Below are maximum zone-centre phonon frequency without LO shift, elastic constant C44 and elastic constant C33 of 15 crystals of space group R-3m. None of the values is measured. They were computed in MACE 0.3.16 with MACE-MPA-0.

| crystal | max. phonon at Γ, no LO shift (cm⁻¹) | C44 (GPa) | C33 (GPa) |
|---|---|---|---|
| Al6C3O2 | 739.0 | 52 | 261.8 |
| Sc5PN4 | 590.6 | 120 | 314.6 |
| Zr2HfNb2O10 | 543.3 | 152 | 315.9 |
| Nb5C2N3 | 533.1 | 82 | 344.5 |
| Cd3BiO8 | 483.6 | 18 | 88.0 |
| SiGe | 401.3 | 41 | 165.4 |
| Y2SeC | 363.7 | 72 | 189.5 |
| CoRuSi4 | 333.7 | 30 | 218.6 |
| SrMgS2 | 269.6 | 36 | 109.0 |
| TiCu | 240.8 | 41 | 184.8 |
| TaNbMn2Ru4 | 228.1 | 102 | 401.8 |
| In2Ni3Cu3 | 205.3 | 25 | 236.4 |
| ZnPb3Se4 | 166.3 | 19 | 78.4 |
| Zn4CdAu2Pt | 158.5 | 3 | 140.7 |
| InAgAuPd | 144.2 | 12 | 177.7 |

At the top of the maximum zone-centre phonon frequency without LO shift range is Al6C3O2, with 739.0 cm⁻¹. At the bottom is InAgAuPd, with 144.2 cm⁻¹. The trend is positive. A higher maximum zone-centre phonon frequency without LO shift usually comes with a higher elastic constant C44. Compare Cd3BiO8 with TaNbMn2Ru4. The maximum zone-centre phonon frequency without LO shift of Cd3BiO8 is higher, at 483.6 cm⁻¹ against 228.1 cm⁻¹. The elastic constant C44 of Cd3BiO8 is lower, at 18 GPa against 102 GPa. This breaks the trend. The 3 crystals that contain oxygen have a mean maximum zone-centre phonon frequency without LO shift of 588.6 cm⁻¹. The others average 302.9 cm⁻¹. Zr2HfNb2O10 and Nb5C2N3 have nearly the same maximum zone-centre phonon frequency without LO shift: 543.3 cm⁻¹ and 533.1 cm⁻¹. Their elastic constants C44 differ clearly: 152 GPa and 82 GPa.